# Point defects in crystals that contain silicon: change in volume per atom and maximum gap near the Fermi level

The table below lists the change in volume per atom and maximum gap near the Fermi level of 6 point defects in crystals that contain silicon, all calculated with r2SCAN in VASP 6.6.1.

| crystal | crystal structure | defect | change in volume (%) | max. gap near the Fermi level (eV) |
|---|---|---|---|---|
| Zn2SiGeP4 | I-4 | B-doped, cell of 32 atoms | -2.7 | 1.350 |
| Al2Ga2SiO8 | Cm | 6.25% N | 1.1 | 2.127 |
| SiGe2 | I-4m2 | Sb-doped, cell of 30 atoms | 1.9 | 0.741 |
| Sc2SiGeO7 | Cm | 14.3% N | 2.2 | 2.217 |
| HfSi2SnO8 | I-4m2 | 12.5% In | 3.3 | 3.460 |
| SiO2 | rutile | 25% H | 11.8 | 3.037 |

Of all the crystals in the table, SiO2 with 25% H has the largest change in volume per atom, 11.8 %, and B-doped Zn2SiGeP4 the smallest, -2.7 %. On the whole, the change in volume per atom is larger where the maximum gap near the Fermi level is larger. This is a tendency, not a strict law.

Exceptions exist, and B-doped Zn2SiGeP4 and Sb-doped SiGe2 provide one. Although B-doped Zn2SiGeP4 has the larger maximum gap near the Fermi level of the two, 1.350 eV against 0.741 eV, its change in volume per atom of -2.7 % is smaller than that of Sb-doped SiGe2, 1.9 %. Among the 3 crystals that contain germanium, the mean change in volume per atom is 0.5 %. The remaining crystals have a mean of 5.4 %.